The formation energy, mean nearest-neighbour distance, minimum optical phonon frequency and maximum zone-centre phonon frequency without LO shift of 11 crystals that contain iron appear in the table that follows. They come from calculations with PET-OMat-S, carried out in UPET.

| crystal | formation energy (eV/atom) | mean nearest-neighbour distance (Å) | min. optical phonon at Γ (cm⁻¹) | max. phonon at Γ, no LO shift (cm⁻¹) |
|---|---|---|---|---|
| FeCoB2 (Pmn2_1) | -0.3587 | 1.964 | 188.7 | 731.12 |
| MnFe3Co2 (Cmmm) | 0.0132 | 2.447 | 135.7 | 301.80 |
| MnFe2Co (Pmmm) | 0.0544 | 2.492 | 131.6 | 244.35 |
| Fe6GeAs (R-3m) | -0.0721 | 2.452 | 125.2 | 264.29 |
| Fe3CoNi8 (Pmmm) | -0.0798 | 2.480 | 113.6 | 278.83 |
| Fe7CoB4 (Cmm2) | -0.3022 | 2.142 | 112.7 | 547.41 |
| FeCuSi4 (R-3m) | -0.1188 | 2.310 | 112.2 | 372.60 |
| FeNiPt2 (P4/mmm) | -0.2155 | 2.636 | 105.5 | 244.30 |
| FePtGe2 (P2_1) | -0.1489 | 2.408 | 75.0 | 275.96 |
| Mn5FeGe2 (Amm2) | -0.0939 | 2.526 | 71.6 | 287.85 |
| Fe2Pd9Pt (P4/mmm) | -0.0912 | 2.718 | 69.3 | 211.41 |

The highest maximum zone-centre phonon frequency without LO shift in the table belongs to FeCoB2, at 731.12 cm⁻¹, and the lowest to Fe2Pd9Pt, at 211.41 cm⁻¹. As a general tendency, where the maximum zone-centre phonon frequency without LO shift is higher, the mean nearest-neighbour distance is smaller. Compare Mn5FeGe2 with Fe6GeAs. The maximum zone-centre phonon frequency without LO shift of Mn5FeGe2 is higher (287.85 cm⁻¹ against 264.29 cm⁻¹), while its mean nearest-neighbour distance is larger (2.526 Å against 2.452 Å).